The following table brings together 16 carbon vacancies, with maximum shift of a host atom and outward shift of the neighbours for each, as calculated with PBE in the unnamed program.

```json
[
  {"crystal": "SiSn3C4", "crystal structure": "P-43m", "defect": "C vacancy, cell of 31 atoms", "max. shift of a host atom (Å)": 0.15, "mean outward shift of neighbours (Å)": 0.0},
  {"crystal": "HfTiCN", "crystal structure": "R3m", "defect": "C vacancy, cell of 63 atoms", "max. shift of a host atom (Å)": 0.16, "mean outward shift of neighbours (Å)": 0.1},
  {"crystal": "MnCO3", "crystal structure": "R-3c", "defect": "C vacancy, cell of 39 atoms", "max. shift of a host atom (Å)": 0.50, "mean outward shift of neighbours (Å)": 0.4},
  {"crystal": "Si3GeSn2C4", "crystal structure": "P3m1", "defect": "C vacancy (next to 3 Si and 1 Sn), cell of 39 atoms", "max. shift of a host atom (Å)": 0.41, "mean outward shift of neighbours (Å)": -0.1},
  {"crystal": "Ti3WC2", "crystal structure": "Ima2", "defect": "C vacancy (next to 4 Ti and 2 W), cell of 23 atoms", "max. shift of a host atom (Å)": 0.08, "mean outward shift of neighbours (Å)": 0.0},
  {"crystal": "SiC", "crystal structure": "P6_3mc", "defect": "C vacancy (site 2 of 2), cell of 71 atoms", "max. shift of a host atom (Å)": 0.04, "mean outward shift of neighbours (Å)": 0.0},
  {"crystal": "Ge3C", "crystal structure": "P2/m", "defect": "C vacancy, cell of 31 atoms", "max. shift of a host atom (Å)": 1.73, "mean outward shift of neighbours (Å)": 0.2},
  {"crystal": "TaNbC", "crystal structure": "P2/m", "defect": "C vacancy (next to 3 Nb and 3 Ta), cell of 23 atoms", "max. shift of a host atom (Å)": 0.11, "mean outward shift of neighbours (Å)": 0.0},
  {"crystal": "NbC", "crystal structure": "rock salt", "defect": "C vacancy, cell of 53 atoms", "max. shift of a host atom (Å)": 0.09, "mean outward shift of neighbours (Å)": 0.1},
  {"crystal": "Si4GeC3", "crystal structure": "P-43m", "defect": "C vacancy, cell of 63 atoms", "max. shift of a host atom (Å)": 0.34, "mean outward shift of neighbours (Å)": 0.0},
  {"crystal": "Ti3Ta3Si2C4", "crystal structure": "P3m1", "defect": "C vacancy (site 3 of 4), cell of 47 atoms", "max. shift of a host atom (Å)": 0.05, "mean outward shift of neighbours (Å)": 0.0},
  {"crystal": "Si10GeC", "crystal structure": "Cm", "defect": "C vacancy, cell of 47 atoms", "max. shift of a host atom (Å)": 0.29, "mean outward shift of neighbours (Å)": 0.0},
  {"crystal": "Hf2TiCN2", "crystal structure": "I4/mmm", "defect": "C vacancy, cell of 29 atoms", "max. shift of a host atom (Å)": 0.13, "mean outward shift of neighbours (Å)": 0.1},
  {"crystal": "HfMoSi2C4", "crystal structure": "P3m1", "defect": "C vacancy (next to 1 Mo and 3 Si), cell of 31 atoms", "max. shift of a host atom (Å)": 0.50, "mean outward shift of neighbours (Å)": -0.2},
  {"crystal": "TiSiC2", "crystal structure": "R3m", "defect": "C vacancy (site 7 of 8), cell of 47 atoms", "max. shift of a host atom (Å)": 0.11, "mean outward shift of neighbours (Å)": 0.0},
  {"crystal": "ZrTa3C4", "crystal structure": "P2_1/m", "defect": "C vacancy (next to 5 Ta and 1 Zr), cell of 31 atoms", "max. shift of a host atom (Å)": 0.09, "mean outward shift of neighbours (Å)": 0.1}
]
```

Comparing the maximum shift of a host atom with the outward shift of the neighbours reveals no obvious pattern among these crystals. At one end of the range stands the C vacancy in Ge3C, whose maximum shift of a host atom of 1.73 Å is the largest here. At the other end is the C vacancy in SiC, with 0.04 Å. Averaged over the 4 crystals that contain germanium, the maximum shift of a host atom comes to 0.69 Å. The remaining crystals average 0.17 Å.